The band gap and electron affinity listed here for 8 films with (010) faces are calculated values (PBEsol+D3(BJ), SIESTA). Relaxation of the structures had been done earlier, with PBE.

| crystal | crystal structure | film | band gap (eV) | electron affinity (eV) |
|---|---|---|---|---|
| Ga3Sb2As(010) | Imm2 | 6.4 Å | 0.21 | 4.6 |
| SiGeO4(010) | Cmmm | 12.4 Å | 1.94 | 5.9 |
| GaIn3N4(010) | Cm | 7.0 Å | 0.73 | 4.7 |
| GaIn2SbAs2(010) | Imm2 | 6.5 Å | 0.32 | 4.2 |
| Mg2ZnO3(010) | Immm | 6.4 Å | 2.52 | 2.4 |
| MgBe3O4(010) | Cm | 7.1 Å | 4.27 | 1.6 |
| Zn3HgS4(010) | Cm | 7.9 Å | 2.19 | 3.7 |
| Al3GaAs3P(010) | Cm | 4.0 Å | 1.94 | 3.6 |

In this table, a larger band gap usually comes with a smaller electron affinity. Not every pair fits. Although the band gap of SiGeO4(010) is larger than that of GaIn2SbAs2(010) (1.94 eV, 0.32 eV), its electron affinity, 5.9 eV, is larger than the 4.2 eV of GaIn2SbAs2(010).